Computed change in volume per atom and distance to the site's neighbours of point defects in crystals that contain arsenic

Below are the change in volume per atom and distance to the site's neighbours of 9 point defects in crystals that contain arsenic. These were computed, not measured. We used TPSS as run in VASP.

| crystal | crystal structure | defect | change in volume (%) | mean distance to neighbours (Å) |
|---|---|---|---|---|
| ZnSnAs2 | I-42d | 25% S | -2.34 | 2.53 |
| Ga2SbAs | R3m | 25% Si | -0.74 | 2.53 |
| Al3SbAsP | P3m1 | Te-doped, +2.4% biaxial strain in the (0001) plane, cell of 24 atoms | -0.71 | 2.73 |
| GaInAsP | P3m1 | 25% Hg | -0.61 | 2.59 |
| In2Pt10AsP | Pmmm | 5% Ga | 0.50 | 2.86 |
| Ga2In2As3P | R3m | Sn-doped, cell of 32 atoms | 1.31 | 2.70 |
| MgSnAs2 | I-42d | Sb-doped, cell of 32 atoms | 2.42 | 2.77 |
| BaPd2As2 | P4/mmm | 25% Sb | 3.94 | 2.77 |
| LaAs | rock salt | 25% Sn | 4.56 | 3.14 |

- A larger distance to the site's neighbours generally went with a larger change in volume per atom. This was a tendency, not a strict rule.
- Compare In2Pt10AsP with 5% Ga with Sb-doped MgSnAs2. The distance to the site's neighbours of In2Pt10AsP with 5% Ga was 2.86 Å, that of Sb-doped MgSnAs2 was 2.77 Å. The change in volume per atom came to 0.50 % and 2.42 %. So the change in volume per atom of In2Pt10AsP with 5% Ga was smaller, against the tendency.
- The mean distance to the site's neighbours was 2.61 Å for the 3 crystals that contain gallium. It was 2.80 Å for all other crystals.